Computed minimum optical phonon frequency, volume per atom and elastic constant C13 across crystals that contain platinum

Calculations with UPET at the PET-OMat-S level have now been completed for 17 crystals that contain platinum, and the table gives their minimum optical phonon frequency, volume per atom and elastic constant C13.

| crystal | min. optical phonon at Γ (cm⁻¹) | volume per atom (Å³) | C13 (GPa) |
|---|---|---|---|
| Mn3Cu2PtSb3 (P3m1) | 45.8 | 19.50 | 52.8 |
| LaNiPtSi2 (I4mm) | 100.6 | 17.63 | 97.7 |
| Fe2Ni9Pt (P4/mmm) | 92.8 | 11.38 | 149.0 |
| Ga2PdPt (P4/mmm) | 39.9 | 15.26 | 133.3 |
| GaCu6Pt (P4/mmm) | 96.7 | 12.72 | 135.2 |
| CoPt2Mo3Si3 (P3m1) | 48.2 | 16.19 | 138.1 |
| NiCu2Pt (P4/mmm) | 131.8 | 12.56 | 156.2 |
| TiPtSi4 (R-3m) | 76.2 | 16.20 | 84.1 |
| AlGaPt (R-3m) | 58.9 | 17.76 | 89.5 |
| CoNi2Pt (R3m) | 77.0 | 12.33 | 114.2 |
| Cu2PtW (P4/mmm) | 62.8 | 14.11 | 174.8 |
| CuPtSn2 (P-3m1) | 94.4 | 20.13 | 76.0 |
| NiPtRu2 (P-6m2) | 95.8 | 13.62 | 179.8 |
| Ga6CuPt (P-6m2) | −48.1 | 17.64 | 46.6 |
| Fe2CoPt5 (P4/mmm) | 69.5 | 14.33 | 128.5 |
| Al6Co3AgPt2 (P-3m1) | 54.3 | 13.49 | 96.7 |
| Pd3Pt2Ge2Sn3 (P3m1) | 34.6 | 20.80 | 74.2 |

Ranked by elastic constant C13, NiPtRu2 stands at the top with 179.8 GPa and Ga6CuPt at the bottom with 46.6 GPa. Crystals with a higher elastic constant C13 mostly have a smaller volume per atom, though not in every case. The trend does not hold for CoPt2Mo3Si3 and Al6Co3AgPt2. Although CoPt2Mo3Si3 has the higher elastic constant C13 (138.1 GPa against 96.7 GPa), its volume per atom is larger: 16.19 Å³ against 13.49 Å³. For LaNiPtSi2 and Al6Co3AgPt2, the elastic constant C13 is about the same (97.7 GPa, 96.7 GPa), while the volume per atom differs clearly (17.63 Å³, 13.49 Å³).

In the phonon table, negative frequencies stand for imaginary ones. Where they appear, the structure is not stable in this form.